**Summary of change in volume per atom and distance to the site's neighbours for oxygen-doped crystals that contain nitrogen**

Below are the change in volume per atom and distance to the site's neighbours of 9 oxygen-doped crystals that contain nitrogen, as calculated using PET-OMAD-S in UPET.

| crystal | crystal structure | defect | change in volume (%) | mean distance to neighbours (Å) |
|---|---|---|---|---|
| NbMoN2 | P6_3/mmc | O-doped, cell of 32 atoms | 0.170 | 2.23 |
| Zr2CN | P-6m2 | O-doped, cell of 32 atoms | 0.033 | 2.43 |
| WN | wurtzite | O-doped, cell of 36 atoms | −0.194 | 2.09 |
| TaMoN2 | P-3m1 | O-doped, cell of 36 atoms | 0.080 | 2.23 |
| TaMoN | P4/nmm | O-doped, cell of 24 atoms | 0.152 | 2.24 |
| HfN | rock salt | O-doped, cell of 32 atoms | 0.064 | 2.33 |
| Ti2CN | R-3m | O-doped, cell of 28 atoms | 0.200 | 2.18 |
| WMoN2 | Pmm2 | O-doped, cell of 32 atoms | 0.471 | 2.25 |
| TaNbCN | P3m1 | O-doped, cell of 36 atoms | 0.044 | 2.27 |

For this set of crystals, knowing the change in volume per atom gives little guide to the distance to the site's neighbours. Splitting the table, the 4 crystals that contain molybdenum give a mean change in volume per atom of 0.218 % and the others 0.029 %.